Density, band gap and mean nearest-neighbour distance of crystals that contain chlorine

Tabulated are calculated density, band gap and mean nearest-neighbour distance (PBEsol, CP2K 2026.2) for 13 crystals that contain chlorine. The mean atomic mass requires no calculation beyond the formula.

| crystal | structure | density (g/cm³) | band gap (eV) | mean nearest-neighbour distance (Å) | mean atomic mass (u) |
|---|---|---|---|---|---|
| Rb2PtCl4 | P4/mmm | 3.7 | 1.8 | 2.6132 | 73 |
| MnInCl3 | R3m | 3.8 | 1.1 | 2.6108 | 55 |
| NaLiCl2 | P4/mmm | 2.1 | 5.3 | 2.7026 | 25 |
| LiCl | rock salt | 2.1 | 6.2 | 2.5441 | 21 |
| K2ICl | P4/mmm | 2.6 | 4.1 | 3.3663 | 60 |
| CsCdBr2Cl | P4/mmm | 4.6 | 0.8 | 2.9194 | 88 |
| KClO4 | P4_2/nmc | 2.4 | 5.0 | 1.7274 | 23 |
| KCl | rock salt | 2.0 | 5.0 | 3.1359 | 37 |
| Cs2Pb2BrCl5 | I4/mmm | 4.1 | 1.7 | 3.0920 | 94 |
| PdSnCl6 | R-3 | 3.8 | 0.0 | 2.4342 | 55 |
| Rb6Br5Cl | C2/m | 3.9 | 4.0 | 3.4957 | 79 |
| RbAgCl2 | P4/mmm | 4.0 | 1.3 | 3.0059 | 66 |
| CsCdCl3 | cubic perovskite | 4.0 | 1.5 | 2.8401 | 70 |

Density and mean atomic mass tend to increase together across the table. KClO4 and KCl run against this trend. The density of KClO4 is higher (2.4 g/cm³ against 2.0 g/cm³), but its mean atomic mass is lower (23 u against 37 u). Despite heavier atoms, KCl falls below KClO4 in density since its volume per atom, 30.8 Å³, is larger than 16.2 Å³. RbAgCl2 and Rb2PtCl4 also deviate, since RbAgCl2 has the higher density (4.0 g/cm³ vs. 3.7 g/cm³) but the lower mean atomic mass (66 u vs. 73 u). More room per atom (32.2 Å³, against 27.6 Å³ for RbAgCl2) makes Rb2PtCl4 the less dense crystal, despite its heavier atoms.